The table below lists the change in volume per atom and distance to the site's neighbours of 16 point defects in crystals that contain selenium. All values were calculated with PBEsol in VASP.

| crystal | crystal structure | defect | change in volume (%) | mean distance to neighbours (Å) |
|---|---|---|---|---|
| Pb4Te3Se | P4/mmm | 16.7% Sb | -1.0 | 3.1940 |
| Sn2TeSe | R-3m | In-doped, cell of 28 atoms | -0.4 | 3.0516 |
| Se | C2 | 16.7% Bi, +2% biaxial strain in the (11-20) plane | 0.5 | 2.8574 |
| MgMnTeSe | Cm | Ga-doped, cell of 32 atoms | 0.6 | 2.8399 |
| MgCdSe2 | I-42d | Bi-doped, cell of 32 atoms | 1.8 | 2.8269 |
| ZnHgTeSe | R3m | In-doped, cell of 28 atoms | 0.8 | 2.6980 |
| PdSe2 | Pa-3 | Sb-doped, cell of 24 atoms | 1.1 | 2.6284 |
| Mg3Te2Se | I-4m2 | 16.7% Mn | -1.7 | 2.6072 |
| Cd2SeS | R3m | 25% As, +0.5% biaxial strain in the (0001) plane | 0.3 | 2.5810 |
| Zn4SeS3 | Pm | 8.33% Cl | 2.3 | 2.5413 |
| Zn5Te2Se2S | Imm2 | 10% Ga | 1.9 | 2.5276 |
| ZnCdSe2 | P3m1 | As-doped, cell of 36 atoms | -0.2 | 2.5114 |
| Zn2SeS | R3m | Mg-doped, cell of 28 atoms | 1.2 | 2.4802 |
| ZnCdHgSe3 | Imm2 | Ga-doped, cell of 30 atoms | -0.6 | 2.4721 |
| BeCdTeSe | P3m1 | 11.1% Sb | 0.9 | 2.3638 |
| Zn3Hg2Se3S2 | R3m | Al-doped, cell of 30 atoms | -0.6 | 2.3186 |

For these crystals, the change in volume per atom does not follow the distance to the site's neighbours in any clear way. For Sb-doped PdSe2 the distance to the site's neighbours is 2.6284 Å, and for Mg3Te2Se with 16.7% Mn it is 2.6072 Å, which is almost the same. The change in volume per atom, on the other hand, is 1.1 % for Sb-doped PdSe2 and -1.7 % for Mg3Te2Se with 16.7% Mn.